Using UPET 0.3.1 at the PET-OMat-S level, we have calculated the transverse speed of sound and lattice parameter a of 6 crystals of space group P-43m that contain tin, and the table below sets them side by side.

| crystal | transverse speed of sound (km/s) | a (Å) |
|---|---|---|
| Si3Sn5 | 2.555 | 6.22 |
| SiGe4Sn3 | 2.454 | 6.06 |
| Zr4NiPd3Sn4 | 2.710 | 6.33 |
| Si4GeSn3 | 2.970 | 5.95 |
| V4Ni4Si3Sn | 3.464 | 5.58 |
| SiSn3C4 | 4.055 | 4.90 |

In the table, Zr4NiPd3Sn4 has the largest lattice parameter a and SiSn3C4 the smallest, with values of 6.33 Å and 4.90 Å respectively. On the whole, crystals with a higher transverse speed of sound tend to have a smaller lattice parameter a, although the trend is not without exceptions. Looking closely, Zr4NiPd3Sn4 and SiGe4Sn3 do not fit the pattern. The transverse speed of sound is 2.710 km/s for Zr4NiPd3Sn4 and 2.454 km/s for SiGe4Sn3, while the lattice parameter a is 6.33 Å for Zr4NiPd3Sn4 and 6.06 Å for SiGe4Sn3, so the lattice parameter a of Zr4NiPd3Sn4 is larger.